### Outward shift of the neighbours, maximum gap near the Fermi level and maximum shift of a host atom calculated for point defects in crystals that contain aluminium

For 12 point defects in crystals that contain aluminium, the outward shift of the neighbours, maximum gap near the Fermi level and maximum shift of a host atom were calculated with PBE using Quantum ESPRESSO and are given below.

```json
[
  {"crystal": "AlAs", "crystal structure": "zinc blende", "defect": "As vacancy, cell of 31 atoms", "mean outward shift of neighbours (Å)": -0.22, "max. gap near the Fermi level (eV)": 1.1, "max. shift of a host atom (Å)": 0.22},
  {"crystal": "Al2AsP", "crystal structure": "Cm", "defect": "P vacancy (site 1 of 3), cell of 35 atoms", "mean outward shift of neighbours (Å)": -0.17, "max. gap near the Fermi level (eV)": 1.0, "max. shift of a host atom (Å)": 0.44},
  {"crystal": "LaAlO3", "crystal structure": "I4/mcm", "defect": "Al-on-La antisite, cell of 40 atoms", "mean outward shift of neighbours (Å)": -0.07, "max. gap near the Fermi level (eV)": 3.9, "max. shift of a host atom (Å)": 0.54},
  {"crystal": "Al2GaN3", "crystal structure": "P6_3mc", "defect": "N vacancy (next to 1 Al and 3 Ga), cell of 47 atoms", "mean outward shift of neighbours (Å)": -0.07, "max. gap near the Fermi level (eV)": 1.9, "max. shift of a host atom (Å)": 0.09},
  {"crystal": "GaAlN2", "crystal structure": "P3m1", "defect": "Al-on-Ga antisite, cell of 36 atoms", "mean outward shift of neighbours (Å)": -0.05, "max. gap near the Fermi level (eV)": 2.8, "max. shift of a host atom (Å)": 0.06},
  {"crystal": "AlBN2", "crystal structure": "R3m", "defect": "N vacancy (site 1 of 4), cell of 31 atoms", "mean outward shift of neighbours (Å)": -0.04, "max. gap near the Fermi level (eV)": 1.6, "max. shift of a host atom (Å)": 0.08},
  {"crystal": "Al2GaInO6", "crystal structure": "Cm", "defect": "O vacancy (next to 2 Al, 1 Ga and 1 In), cell of 29 atoms", "mean outward shift of neighbours (Å)": -0.03, "max. gap near the Fermi level (eV)": 2.4, "max. shift of a host atom (Å)": 0.31},
  {"crystal": "Al3Ga2InN6", "crystal structure": "P3m1", "defect": "Ga-on-Al antisite (site 1 of 3), cell of 36 atoms", "mean outward shift of neighbours (Å)": 0.06, "max. gap near the Fermi level (eV)": 1.3, "max. shift of a host atom (Å)": 0.06},
  {"crystal": "AlGa2As2P", "crystal structure": "I-4m2", "defect": "Al-on-P antisite, +2% biaxial strain in the (001) plane, cell of 30 atoms", "mean outward shift of neighbours (Å)": 0.09, "max. gap near the Fermi level (eV)": 0.5, "max. shift of a host atom (Å)": 0.17},
  {"crystal": "AlGaIn2N4", "crystal structure": "P3m1", "defect": "In-on-Ga antisite, cell of 32 atoms", "mean outward shift of neighbours (Å)": 0.13, "max. gap near the Fermi level (eV)": 0.4, "max. shift of a host atom (Å)": 0.13},
  {"crystal": "Al6P5N", "crystal structure": "P31m", "defect": "Al vacancy (site 1 of 3), cell of 35 atoms", "mean outward shift of neighbours (Å)": 0.15, "max. gap near the Fermi level (eV)": 1.1, "max. shift of a host atom (Å)": 1.63},
  {"crystal": "AlGaCu2O4", "crystal structure": "P2/m", "defect": "Ga vacancy, cell of 31 atoms", "mean outward shift of neighbours (Å)": 0.17, "max. gap near the Fermi level (eV)": 1.9, "max. shift of a host atom (Å)": 0.21}
]
```

The largest outward shift of the neighbours belongs to the Ga vacancy in AlGaCu2O4 (0.17 Å). The smallest belongs to the As vacancy in AlAs (−0.22 Å). The outward shift of the neighbours does not follow the maximum gap near the Fermi level in any clear way here. The mean outward shift of the neighbours is −0.10 Å for the 3 crystals that contain arsenic and 0.03 Å for all others.